# Table of outward shift of the neighbours and maximum shift of a host atom for point defects in crystals that contain cadmium

I ran CHGNet 0.3.0 calculations in the chgnet package on 10 point defects in crystals that contain cadmium to get their outward shift of the neighbours and maximum shift of a host atom. The table gives the results.

\begin{tabular}{lrrrr}
\hline
crystal & crystal structure & defect & mean outward shift of neighbours (Å) & max. shift of a host atom (Å) \\
\hline
Cd2SiGeO6 & R3 & Cd-on-Ge antisite, cell of 40 atoms & 0.258 & 0.389 \\
Mg3CdS4 & R3m & Mg-on-Cd antisite, −1.5\% biaxial strain in the (111) plane, cell of 32 atoms & -0.086 & 0.089 \\
HgCdTe2 & R3m & Cd-on-Hg antisite, cell of 28 atoms & -0.026 & 0.030 \\
Zn2Cd4Se5S & P3m1 & Cd vacancy (site 3 of 4), cell of 35 atoms & -0.048 & 0.205 \\
CdCu2SnS4 & I-42m & Cd vacancy, cell of 31 atoms & -0.037 & 0.098 \\
Ga2CdSe4 & I-4 & Cd-on-Ga antisite (site 2 of 2), cell of 35 atoms & 0.209 & 0.218 \\
ZnCdSnO4 & Pmma & Sn vacancy, cell of 27 atoms & 0.293 & 0.668 \\
MgCdO2 & P3m1 & Cd vacancy, cell of 35 atoms & 0.076 & 0.234 \\
ZnCd3Se2S2 & P3m1 & S-on-Se antisite (next to 3 Cd and 1 Zn), cell of 32 atoms & -0.105 & 0.109 \\
ZnCd3SeS3 & R3m & Se-on-S antisite, cell of 32 atoms & 0.104 & 0.131 \\
\hline
\end{tabular}

As a rule, a larger maximum shift of a host atom goes with a larger outward shift of the neighbours in this table. An exception I find is the S-on-Se antisite in ZnCd3Se2S2, whose maximum shift of a host atom (0.109 Å) is larger than that of the Cd-on-Hg antisite in HgCdTe2 (0.030 Å) while its outward shift of the neighbours (-0.105 Å) is smaller than that of the Cd-on-Hg antisite in HgCdTe2 (-0.026 Å).